**Films that contain gold and their work function and density of states near the Fermi level**

The table lists the work function and density of states near the Fermi level of 8 films that contain gold. All values were calculated with PBEsol in SIESTA 5.4.2. Before these calculations, all structures had been relaxed with PBE.

```
crystal,crystal structure,film,work function (eV),DOS within 0.2 eV of the Fermi level (states/eV per atom)
Fe2CuAuBi2(001),P-4m2,22.7 Å,3.814,1.03
CoCuAuPt(110),Pmm2,8.9 Å,5.135,0.91
TiAu3(100),I4/mmm,6.4 Å,4.846,0.80
CuAu4(10-11),R-3m,7.6 Å,5.135,0.31
Co2Ni2AuPt(001),–,"13 Å, Au at the surface",4.937,1.31
Al2Tl2CoAu(11-20),R-3m,8.4 Å,4.141,0.63
Al3TlAu4(100),–,"13 Å, Tl at the surface",3.792,0.38
InCuAuSb(11-20),P3m1,6.5 Å,4.486,0.55
```

For these crystals, the density of states near the Fermi level and the work function appear unrelated. The density of states near the Fermi level is highest for Co2Ni2AuPt(001) (1.31 states/eV per atom). It is lowest for CuAu4(10-11) (0.31 states/eV per atom).